### Mean nearest-neighbour distance, density and maximum atomic spin moment in a set of crystals that contain platinum

Here we look at 9 crystals that contain platinum. Their mean nearest-neighbour distance, density and maximum atomic spin moment were calculated with PBEsol in VASP and are given in the table. The mean atomic mass in the table is not a result of the calculations. It follows directly from the formula.

| crystal | structure | mean atomic mass (u) | mean nearest-neighbour distance (Å) | density (g/cm³) | max. spin moment of an atom (μB) |
|---|---|---|---|---|---|
| FePt | Imm2 | 125.46 | 2.623 | 15.51 | 2.97 |
| MnNi2Pt3Ru2 | Cmmm | 119.96 | 2.613 | 15.18 | 2.62 |
| Fe2Pt | P-3m1 | 102.26 | 2.587 | 13.07 | 2.74 |
| Fe2NiPt | P4mm | 91.37 | 2.527 | 12.46 | 2.76 |
| MnFe5Co2Pt2 | P4/mmm | 84.22 | 2.454 | 11.83 | 2.73 |
| Al4CoPtIr2 | Cmmm | 93.30 | 2.533 | 11.81 | 0.77 |
| CrCoPt2O4 | C2/m | 70.64 | 1.933 | 11.19 | 2.66 |
| Al6Co3PtRu2 | P4/mmm | 61.33 | 2.501 | 8.17 | 0.24 |
| Al4Co2Pt | Cm | 60.12 | 2.451 | 7.71 | 0.44 |

The mean nearest-neighbour distance spans from 1.933 Å for CrCoPt2O4 to 2.623 Å for FePt. On the whole, the mean atomic mass goes up with the mean nearest-neighbour distance: where the mean nearest-neighbour distance is larger, the mean atomic mass tends to be higher too.

Not every pair fits. Al6Co3PtRu2 has a mean nearest-neighbour distance of 2.501 Å and MnFe5Co2Pt2 one of 2.454 Å, so the mean nearest-neighbour distance of Al6Co3PtRu2 is larger, but the mean atomic mass of Al6Co3PtRu2 is lower: 61.33 u, compared with 84.22 u for MnFe5Co2Pt2. A similar mean nearest-neighbour distance does not mean a similar mean atomic mass: Fe2NiPt has 2.527 Å and Al6Co3PtRu2 has 2.501 Å, but their mean atomic masses are 91.37 u and 61.33 u.